The table below gives the densities of states near the Fermi level of 12 crystals that contain aluminium, calculated with PBEsol in FLEUR MaX-R8.1. Keep in mind that the structures were not relaxed with the same method: the relaxation was done with r2SCAN. The mean atomic mass in the table is not a calculated result. It follows directly from the chemical formula.

```
crystal      structure  DOS within 0.2 eV of the Fermi level (states/eV per atom)  mean atomic mass (u)
Al2Cu         I4_1/amd                                                       0.33                  39.2
AlNi         CsCl type                                                       0.41                  42.8
Al4CuRu           Cmmm                                                       0.31                  45.4
TiAl6W            C2/m                                                       0.24                  49.2
Al5Cu4Ag          C2/m                                                       0.21                  49.7
Al2Mo           P6/mmm                                                       0.60                  50.0
Al4RuMo           Cmmm                                                       0.91                  50.8
Ti2Al2RhRu3     P4/mmm                                                       0.33                  69.5
Mg2AlTl          F-43m                                                       0.42                  70.0
Nb3Al2Mo3          R32                                                       0.98                  77.6
ScAl2GaSb4      P4/mmm                                                       0.51                  82.0
Ba2AlOsSe6       Fm-3m                                                       1.02                  96.6
```

As a rule, the crystals with a higher density of states near the Fermi level also have a higher mean atomic mass, though the rule is not strict. A counterexample is Al2Cu, which has a higher density of states near the Fermi level than Al5Cu4Ag (0.33 states/eV per atom against 0.21 states/eV per atom) and still a mean atomic mass that is lower (39.2 u against 49.7 u). Here is a further case. Compare AlNi, whose density of states near the Fermi level is 0.41 states/eV per atom, with TiAl6W, whose density of states near the Fermi level is 0.24 states/eV per atom. Although AlNi has the higher density of states near the Fermi level, its mean atomic mass of 42.8 u is lower than the 49.2 u found for TiAl6W. The mean density of states near the Fermi level is 0.83 states/eV per atom for the 3 crystals that contain molybdenum and 0.42 states/eV per atom for all the others.